Using VASP with PBE+D3(BJ), we obtained the electron affinity, ionisation energy and mean nearest-neighbour distance of 9 sheets that contain sulfur, listed in the table below.

```
crystal	form	electron affinity (eV)	ionisation energy (eV)	mean nearest-neighbour distance (Å)
SiS2	2 layers	3.9	5.521	2.1535
Bi2Te2S	single layer	4.4	5.379	2.9691
Sb2SeSI2	2 layers	4.6	6.022	2.7566
Bi4Te3S3	single layer	5.0	5.449	2.8540
Hf3SeS5	single layer	5.1	6.046	2.5537
ZrHf2Se4S2	2 layers	5.2	5.622	2.5964
Hf3TiSe7S	single layer	5.2	5.542	2.5521
Sn2SeS3	3 layers	5.2	6.400	2.6074
HfSn2SeS5	2 layers	5.6	6.139	2.5684
```

The ionisation energy spans from 5.379 eV for Bi2Te2S to 6.400 eV for Sn2SeS3. The table shows a tendency for the electron affinity to rise along with the ionisation energy.

An exception appears between Sb2SeSI2 (ionisation energy 6.022 eV, electron affinity 4.6 eV) and Hf3TiSe7S (ionisation energy 5.542 eV, electron affinity 5.2 eV). The ionisation energy is higher for Sb2SeSI2, but its electron affinity is smaller. The mean ionisation energy is 5.962 eV for the 6 crystals that contain selenium and 5.450 eV for the remaining ones. SiS2 and Hf3TiSe7S have nearly the same ionisation energy, 5.521 eV and 5.542 eV, but clearly different electron affinities, 3.9 eV and 5.2 eV.